### Maximum atomic spin moment, maximum shift of a host atom and gap between filled and empty levels of point defects in crystals that contain oxygen

Calculated maximum atomic spin moment, maximum shift of a host atom and gap between filled and empty levels are tabulated for 15 point defects in crystals that contain oxygen. Calculations were done with PBE in Quantum ESPRESSO 7.5.

<table>
<tr><th>crystal</th><th>crystal structure</th><th>defect</th><th>max. spin moment of an atom (μB)</th><th>max. shift of a host atom (Å)</th><th>gap between filled and empty levels (eV)</th></tr>
<tr><td>BaWO4</td><td>I4_1/a</td><td>Cu interstitial, cell of 25 atoms</td><td>0.120</td><td>0.608</td><td>0.00</td></tr>
<tr><td>MgZnO2</td><td>Cm</td><td>Mg vacancy (site 2 of 3), cell of 35 atoms</td><td>0.300</td><td>0.243</td><td>0.00</td></tr>
<tr><td>AlIn3O6</td><td>R3</td><td>Al vacancy, cell of 39 atoms</td><td>0.314</td><td>0.267</td><td>0.00</td></tr>
<tr><td>GaInO3</td><td>R32</td><td>Ga vacancy, cell of 39 atoms</td><td>0.316</td><td>0.237</td><td>0.00</td></tr>
<tr><td>GeO2</td><td>Pa-3</td><td>Ge vacancy, cell of 23 atoms</td><td>0.359</td><td>0.170</td><td>0.00</td></tr>
<tr><td>Al2O3</td><td>R-3c</td><td>Al vacancy, cell of 39 atoms</td><td>0.381</td><td>0.231</td><td>0.00</td></tr>
<tr><td>KTaO3</td><td>cubic perovskite</td><td>Ta vacancy, cell of 34 atoms</td><td>0.401</td><td>0.189</td><td>0.00</td></tr>
<tr><td>Sr5ZrTi4O15</td><td>R-3m</td><td>Ti vacancy (site 1 of 2), cell of 24 atoms</td><td>0.513</td><td>0.203</td><td>0.00</td></tr>
<tr><td>BaPbS2O8</td><td>Pmc2_1</td><td>S vacancy (site 2 of 2), cell of 23 atoms</td><td>0.571</td><td>1.831</td><td>0.39</td></tr>
<tr><td>ZrO2</td><td>I4_1/amd</td><td>Zr vacancy, cell of 29 atoms</td><td>0.572</td><td>0.249</td><td>0.49</td></tr>
<tr><td>Zr3HfO8</td><td>P-4m2</td><td>Zr vacancy (site 1 of 2), cell of 47 atoms</td><td>0.623</td><td>0.188</td><td>0.25</td></tr>
<tr><td>InAgO2</td><td>R-3m</td><td>Ag-on-In antisite, cell of 28 atoms</td><td>0.628</td><td>0.034</td><td>0.29</td></tr>
<tr><td>ZrHfO4</td><td>P-4m2</td><td>Zr vacancy, cell of 23 atoms</td><td>0.637</td><td>0.194</td><td>0.19</td></tr>
<tr><td>HfO2</td><td>P2_1/c</td><td>Hf vacancy, cell of 23 atoms</td><td>0.773</td><td>0.321</td><td>0.00</td></tr>
<tr><td>MnGeO3</td><td>R3c</td><td>Mn-on-Ge antisite, cell of 40 atoms</td><td>3.936</td><td>0.281</td><td>0.00</td></tr>
</table>

The maximum shift of a host atom ranges from 0.034 Å for the Ag-on-In antisite in InAgO2 to 1.831 Å for the S vacancy in BaPbS2O8. In this table, the maximum shift of a host atom does not follow the maximum atomic spin moment in any clear way. Similar maximum atomic spin moment does not imply similar maximum shift of a host atom, as shown by the S vacancy in BaPbS2O8 (0.571 μB, 1.831 Å) and the Zr vacancy in ZrO2 (0.572 μB, 0.249 Å).